This page gives calculated Poisson's ratio and maximum zone-centre phonon frequency without LO shift for 15 crystals that contain lithium. The calculations were done in GPAW at the PBEsol level. Unlike the other columns, the mean atomic mass needs no calculation beyond the formula.

| crystal | structure | Poisson's ratio | max. phonon at Γ, no LO shift (cm⁻¹) | mean atomic mass (u) |
|---|---|---|---|---|
| LiGaC | half-Heusler | 0.1431 | 537.74 | 29.6 |
| LiFePt2 | P4/mmm | 0.3424 | 442.21 | 113.2 |
| Li2AlPd | F-43m | 0.2997 | 439.69 | 36.8 |
| Li2ZnIr | F-43m | 0.3356 | 438.96 | 67.9 |
| LiZn | Fd-3m | 0.2439 | 416.35 | 36.2 |
| Li2Ag | P6/mmm | 0.3203 | 408.85 | 40.6 |
| Li3As | Fm-3m | 0.1758 | 383.79 | 23.9 |
| LiGaS2 | P-3m1 | 0.2681 | 379.05 | 35.2 |
| LiAl | Fd-3m | 0.2168 | 369.56 | 17.0 |
| LiPd2Sn | Heusler | 0.4059 | 365.94 | 84.6 |
| Li2MgCd | F-43m | 0.2803 | 336.35 | 37.6 |
| LiGaInPt | F-43m | 0.3814 | 329.65 | 96.6 |
| LiMg | CsCl type | 0.2310 | 324.76 | 15.6 |
| Li2TlCd | F-43m | 0.2869 | 305.12 | 82.7 |
| LiCdAuSn | F-43m | 0.4302 | 262.42 | 108.8 |

LiCdAuSn comes out with the highest Poisson's ratio, at 0.4302, while LiGaC has the lowest Poisson's ratio, at 0.1431. There is a rough trend that the mean atomic mass is higher where the Poisson's ratio is higher. LiMg and LiGaC go the other way. Although the Poisson's ratio of LiMg (0.2310) is higher than that of LiGaC (0.1431), the mean atomic mass of LiMg (15.6 u) is lower than that of LiGaC (29.6 u).